**Calculated density and transverse speed of sound for crystals of space group Cmmm**

The table lists the density and transverse speed of sound of 11 crystals of space group Cmmm, calculated with MACE-MPA-0 in MACE.

```json
[
  {"crystal": "Fe5Ni", "density (g/cm³)": 7.928, "transverse speed of sound (km/s)": 3.179},
  {"crystal": "ZrHf2VN4", "density (g/cm³)": 10.314, "transverse speed of sound (km/s)": 3.398},
  {"crystal": "ZrNb", "density (g/cm³)": 7.459, "transverse speed of sound (km/s)": 1.699},
  {"crystal": "TiCo2Mo", "density (g/cm³)": 8.282, "transverse speed of sound (km/s)": 2.728},
  {"crystal": "MnNi2Pt", "density (g/cm³)": 11.748, "transverse speed of sound (km/s)": 2.683},
  {"crystal": "HgPt3O6", "density (g/cm³)": 11.778, "transverse speed of sound (km/s)": 2.266},
  {"crystal": "TiGeO4", "density (g/cm³)": 5.000, "transverse speed of sound (km/s)": 4.720},
  {"crystal": "NbAlO4", "density (g/cm³)": 4.758, "transverse speed of sound (km/s)": 4.563},
  {"crystal": "Ti2Sn3O10", "density (g/cm³)": 5.743, "transverse speed of sound (km/s)": 3.956},
  {"crystal": "V2ZnAl5", "density (g/cm³)": 4.405, "transverse speed of sound (km/s)": 4.000},
  {"crystal": "NbCo2Mo", "density (g/cm³)": 9.326, "transverse speed of sound (km/s)": 2.899}
]
```

The density and the transverse speed of sound tend to move in opposite directions: a higher density usually goes with a lower transverse speed of sound. The tendency does not hold for ZrHf2VN4 and ZrNb. Although the density of ZrHf2VN4 is higher (10.314 g/cm³ against 7.459 g/cm³), its transverse speed of sound is higher (3.398 km/s against 1.699 km/s). TiGeO4 and V2ZnAl5 form another exception: TiGeO4 has the higher density (5.000 g/cm³ against 4.405 g/cm³), but its transverse speed of sound of 4.720 km/s is higher than the 4.000 km/s of V2ZnAl5.